### Overview of outward shift of the neighbours, defect formation energy and maximum shift of a host atom in aluminium vacancies in crystals that contain nitrogen

The values of outward shift of the neighbours, defect formation energy and maximum shift of a host atom shown here for 18 aluminium vacancies in crystals that contain nitrogen come from MACE-MPA-0 calculations carried out in MACE 0.3.16.

| crystal | crystal structure | defect | mean outward shift of neighbours (Å) | defect formation energy (eV) | max. shift of a host atom (Å) |
|---|---|---|---|---|---|
| Zr2AlN | P6_3/mmc | Al vacancy, cell of 31 atoms | -0.01 | 2.21 | 0.12 |
| Al2B3N5 | R3m | Al vacancy (site 1 of 2), cell of 39 atoms | 0.02 | 5.10 | 0.12 |
| AlBN2 | R3m | Al vacancy, cell of 27 atoms | 0.03 | 5.29 | 0.15 |
| YScAl2N4 | R-3m | Al vacancy, cell of 31 atoms | 0.14 | 6.03 | 0.16 |
| Sc4AlN5 | R-3m | Al vacancy, cell of 39 atoms | 0.14 | 6.77 | 0.14 |
| ScAlN2 | R-3m | Al vacancy, cell of 27 atoms | 0.16 | 6.10 | 0.16 |
| AlGa5N6 | P3m1 | Al vacancy, cell of 47 atoms | 0.21 | 8.26 | 0.26 |
| Al3InN4 | P3m1 | Al vacancy (site 1 of 3), cell of 31 atoms | 0.23 | 8.35 | 0.24 |
| Al4PN3 | P3m1 | Al vacancy (site 4 of 4), cell of 31 atoms | 0.23 | 3.73 | 0.50 |
| Al2PN | R3m | Al vacancy (4-fold site), cell of 27 atoms | 0.24 | 2.28 | 0.86 |
| GaAlN2 | P3m1 | Al vacancy, cell of 35 atoms | 0.24 | 8.32 | 0.24 |
| AlGaInN3 | P3m1 | Al vacancy, cell of 23 atoms | 0.30 | 8.46 | 0.35 |
| Al5GaIn2N8 | P3m1 | Al vacancy (site 4 of 5), cell of 47 atoms | 0.37 | 8.11 | 0.44 |
| Al3Ga2InN6 | P3m1 | Al vacancy (site 3 of 3), cell of 35 atoms | 0.43 | 8.22 | 0.49 |
| GaAl3N4 | Pmn2_1 | Al vacancy (site 2 of 3), cell of 31 atoms | 0.44 | 8.04 | 0.84 |
| Al7GaN8 | Pmm2 | Al vacancy (site 2 of 5), cell of 31 atoms | 0.46 | 8.32 | 0.82 |
| AlGaAsN | R3m | Al vacancy, cell of 27 atoms | 0.47 | 2.48 | 0.47 |
| La3Al3N2O6 | Cm | Al vacancy (4-fold site), cell of 27 atoms | 0.51 | 6.54 | 0.88 |

The maximum shift of a host atom and the outward shift of the neighbours go roughly together in this table, in that a larger maximum shift of a host atom usually comes with a larger outward shift of the neighbours. One exception is the Al vacancy in Al2PN against the Al vacancy in AlGaAsN: the Al vacancy in Al2PN has the larger maximum shift of a host atom (0.86 Å against 0.47 Å), yet its outward shift of the neighbours is smaller, at 0.24 Å compared with 0.47 Å. Of all the entries, the Al vacancy in La3Al3N2O6 comes out with the largest outward shift of the neighbours (0.51 Å) and the Al vacancy in Zr2AlN with the smallest outward shift of the neighbours (-0.01 Å). For the defect energies, the defects are neutral and the pure elements serve as the source and sink of atoms.